## Data set on crystals that contain silicon: minimum optical phonon frequency, formation energy and density

The table below lists the minimum optical phonon frequency, formation energy and density of 18 crystals that contain silicon, as calculated with PBE in VASP. The mean atomic mass in the table is not a calculated result but follows from the chemical formula.

| crystal | structure | mean atomic mass (u) | min. optical phonon at Γ (cm⁻¹) | formation energy (eV/atom) | density (g/cm³) |
|---|---|---|---|---|---|
| HfSiN2 | P4/mmm | 58.6 | -366 | -0.558 | 8.690 |
| Pt3IrSi4 | Pm | 111.2 | 32 | -0.706 | 12.241 |
| ZrPdSi2 | P4/mmm | 63.5 | 35 | -0.562 | 6.623 |
| HfTiSi2C4 | P3m1 | 41.3 | 40 | -0.081 | 5.477 |
| ZnSiSe3 | R3c | 66.1 | 60 | -0.244 | 5.226 |
| Ti2SiGe | C2/m | 49.1 | 70 | -0.497 | 5.282 |
| TiSi4C5 | R3m | 22.0 | 95 | -0.200 | 3.320 |
| Si9Pb | I-4 | 46.0 | 97 | 0.115 | 3.474 |
| Si2SnO6 | C2 | 30.1 | 101 | -2.299 | 3.357 |
| SrSi | Cmcm | 57.9 | 107 | -0.468 | 3.460 |
| IrSi | P2_13 | 110.2 | 112 | -0.582 | 13.485 |
| Ta2VSi6 | C222 | 64.6 | 116 | -0.460 | 7.603 |
| CaAl2Si2 | P-3m1 | 30.0 | 118 | -0.303 | 2.352 |
| SrGaSiH | P3m1 | 46.6 | 120 | -0.415 | 4.069 |
| Si2CO6 | C2 | 18.2 | 126 | -2.125 | 2.833 |
| Co3PdSi4 | R3 | 49.4 | 128 | -0.494 | 7.005 |
| CoRe2Si | F-43m | 114.9 | 157 | 0.068 | 14.241 |
| TiNiSi | half-Heusler | 44.9 | 293 | -0.761 | 5.162 |

Of the crystals listed, TiNiSi has the highest minimum optical phonon frequency, 293 cm⁻¹, and HfSiN2 has the lowest minimum optical phonon frequency, -366 cm⁻¹. No tendency linking the mean atomic mass to the minimum optical phonon frequency could be identified from these data. For HfSiN2 and SrSi, the mean atomic masses agree closely (58.6 u and 57.9 u), while the minimum optical phonon frequency is -366 cm⁻¹ for the first and 107 cm⁻¹ for the second.

The phonon frequencies are tabulated with imaginary values given as negative numbers. Any negative value therefore means that the structure is not stable in this form.